## Crystals that contain oxygen: net spin moment per atom, mean nearest-neighbour distance and band gap

Below are 8 crystals that contain oxygen with their net spin moment per atom, mean nearest-neighbour distance and band gap. We computed them with r2SCAN, using the unnamed code. Mean atomic masses come from the formulas, not from the calculations.

| crystal | structure | mean atomic mass (u) | net moment per atom (μB) | mean nearest-neighbour distance (Å) | band gap (eV) |
|---|---|---|---|---|---|
| SrMnWO6 | P312 | 46.93 | 0.3 | 1.97 | 2.5 |
| FeSbO4 | I-4m2 | 40.27 | 0.0 | 1.97 | 2.4 |
| ScFeO3 | R32 | 29.76 | 0.0 | 2.00 | 2.1 |
| VSnO4 | Cmmm | 38.94 | 0.2 | 1.94 | 0.6 |
| Sr3Ru2O7 | I4/mmm | 48.08 | 0.3 | 2.12 | 0.0 |
| Sr4MnCuO6 | C2/m | 47.08 | 0.3 | 2.11 | 0.0 |
| NbVO4 | Pmma | 34.64 | 0.3 | 1.88 | 0.0 |
| BaSr2Fe3O9 | P-3m1 | 41.61 | 0.8 | 2.09 | 0.0 |

Of all crystals here, Sr3Ru2O7 has the largest mean nearest-neighbour distance (2.12 Å) and NbVO4 the smallest mean nearest-neighbour distance (1.88 Å). In most cases, the crystal with the larger mean nearest-neighbour distance also has the higher mean atomic mass. ScFeO3 and VSnO4 break the trend. With 2.00 Å, the mean nearest-neighbour distance of ScFeO3 is larger than the 1.94 Å of VSnO4. The mean atomic mass of ScFeO3 is lower, though: 29.76 u against 38.94 u. Whether every crystal here can be made is not clear from these calculations. Some are hypothetical.